Results for crystals that contain yttrium: net spin moment per atom and band gap on the k-point mesh

Using VASP 6.6.1 with r2SCAN, I calculated the net spin moment per atom and band gap on the k-point mesh of 8 crystals that contain yttrium, as listed below. The geometries came from an earlier relaxation with PBE+U. Gaps under 0.1 eV are given as zero. I took the mean atomic mass directly from the formula, as it did not come out of the calculations.

```
crystal      structure  mean atomic mass (u)  net moment per atom (μB)  gap on the k-point mesh (eV)
Ca2YFe3O8       P4/mmm                  33.2                      0.00                           1.3
Y3Mn2Sb3O14       R-3m                  43.9                      0.00                           0.8
LiYCo6O8            R3                  36.1                      0.00                           0.7
Sr2YCo3O8       I4/mcm                  40.6                      0.00                           0.6
YV3AgO8           P3m1                  36.7                      0.23                           0.4
Sr2YV3O8        P4/mmm                  38.9                      0.43                           0.0
Y2CoOsO7          Imma                  49.0                      0.38                           0.0
YFe4Co3O12        Im-3                  34.1                      0.20                           0.0
```

The net spin moment per atom and the band gap on the k-point mesh tended to move in opposite directions: where the net spin moment per atom was larger, the band gap on the k-point mesh was mostly smaller. YV3AgO8 and YFe4Co3O12 did not fit this. The net spin moment per atom of YV3AgO8 was larger (0.23 μB against 0.20 μB), but its band gap on the k-point mesh was larger, 0.4 eV against 0.0 eV.